# Calculated surface energy and mean nearest-neighbour distance of films with (11-20) faces

This table gives surface energy and mean nearest-neighbour distance for 6 films with (11-20) faces. None of these values are measured. They come from PET-MAD-S 1.6+D3(BJ) calculations carried out in UPET.

```
crystal	crystal structure	film	surface energy (J/m²)	mean nearest-neighbour distance (Å)
YAlN2(11-20)	R-3m	6.4 Å	1.9	1.971
Ca2NCl(11-20)	P-3m1	5.4 Å	1.2	2.359
AlGaInAs3(11-20)	P3m1	6.2 Å	0.8	2.467
HgCdTe2(11-20)	R3m	9.4 Å	0.3	2.776
CdHgTeS(11-20)	P3m1	4.5 Å	0.3	2.533
KAsF6(11-20)	R-3	11.1 Å	0.2	1.870
```

Of all the crystals listed, YAlN2(11-20) has the highest surface energy, at 1.9 J/m². The lowest value belongs to KAsF6(11-20), at 0.2 J/m². For this set of crystals, the surface energy does not follow the mean nearest-neighbour distance in any obvious way.